# Crystals of the CdI2 type: lattice parameter c, mean nearest-neighbour distance and shear modulus

For 10 crystals of the CdI2 type, the lattice parameter c, mean nearest-neighbour distance and shear modulus were calculated with r2SCAN+D3(BJ) using VASP 6.6.1, and the results are collected in the table below.

```
crystal   c (Å)  mean nearest-neighbour distance (Å)  shear modulus (GPa)
ZrTe2    6.7057                                2.902                 20.5
PdSe2    4.8796                                2.521                 24.2
ZrS2     5.8379                                2.562                 26.2
HfS2     5.8640                                2.534                 27.6
PdTe2    5.1480                                2.710                 28.8
TaSe2    6.2847                                2.592                 30.3
PtSe2    5.2134                                2.514                 30.9
TaS2     5.9164                                2.465                 35.1
PtS2     5.0797                                2.387                 36.8
SiO2     4.5121                                1.787                 67.5
```

Crystals with a higher shear modulus tend, on the whole, to have a smaller mean nearest-neighbour distance. An exception is PdTe2 compared with PdSe2: although the shear modulus of PdTe2 is higher (28.8 GPa against 24.2 GPa), its mean nearest-neighbour distance is larger (2.710 Å against 2.521 Å). TaSe2 and HfS2 also run against the tendency, in that the higher shear modulus belongs to TaSe2 (30.3 GPa, against 27.6 GPa for HfS2), while the mean nearest-neighbour distance of TaSe2, 2.592 Å, is larger than the 2.534 Å found for HfS2. In terms of shear modulus, SiO2 (67.5 GPa) and ZrTe2 (20.5 GPa) mark the two ends of the range.